For 6 tin-doped crystals, the gap between filled and empty levels and maximum atomic spin moment were computed at the HSE06 level in VASP and are listed here. Before these calculations, all structures had already been relaxed with PBE.

| crystal | crystal structure | defect | gap between filled and empty levels (eV) | max. spin moment of an atom (μB) |
|---|---|---|---|---|
| GaSe | – | Sn-doped, sheet, cell of 36 atoms | 0.240 | 0.14 |
| K2BiSbO6 | R3 | Sn-doped, cell of 40 atoms | 0.537 | 0.15 |
| NaBiTe2 | R-3m | Sn-doped, cell of 28 atoms | 0.211 | 0.17 |
| ScAlGaInS6 | R3 | Sn-doped, cell of 40 atoms | 0.267 | 0.24 |
| AlInS3 | R3c | Sn-doped, cell of 30 atoms | 0.099 | 0.26 |
| V2MoO8 | – | Sn-doped, sheet, cell of 33 atoms | 2.798 | 0.78 |

Of the crystals in the table, Sn-doped V2MoO8 had the largest maximum atomic spin moment (0.78 μB) and Sn-doped GaSe the smallest maximum atomic spin moment (0.14 μB). No clear trend linked the maximum atomic spin moment to the gap between filled and empty levels in this set of crystals.